## Results for cadmium-doped crystals, gap between filled and empty levels and maximum atomic spin moment

This log entry collects the gap between filled and empty levels and maximum atomic spin moment of 7 cadmium-doped crystals, calculated at the HSE06 level in the unnamed code. For the structures, a prior r2SCAN relaxation was used.

```
crystal    crystal structure                      defect  gap between filled and empty levels (eV)  max. spin moment of an atom (μB)
GaAl3N4                   Pm  Cd-doped, cell of 32 atoms                                       0.9                               0.5
ZrO2                  P2_1/c  Cd-doped, cell of 24 atoms                                       0.8                               0.6
LiAuF6                   R-3  Cd-doped, cell of 32 atoms                                       0.6                               0.4
NbAu3Te4               P-43m  Cd-doped, cell of 32 atoms                                       0.4                               0.4
MgInAg2F7               Imma  Cd-doped, cell of 44 atoms                                       0.1                               0.5
GaF3                    R-3c  Cd-doped, cell of 32 atoms                                       0.0                               0.2
Sc2AlInO6                 R3  Cd-doped, cell of 40 atoms                                       0.0                               0.1
```

Range of maximum atomic spin moment: from 0.1 μB for Cd-doped Sc2AlInO6 up to 0.6 μB for Cd-doped ZrO2. Sorting by maximum atomic spin moment roughly sorts by gap between filled and empty levels as well, with a larger maximum atomic spin moment usually meaning a larger gap between filled and empty levels. An exception is Cd-doped MgInAg2F7 against Cd-doped LiAuF6. Its maximum atomic spin moment is larger (0.5 μB against 0.4 μB), yet its gap between filled and empty levels is smaller (0.1 eV against 0.6 eV).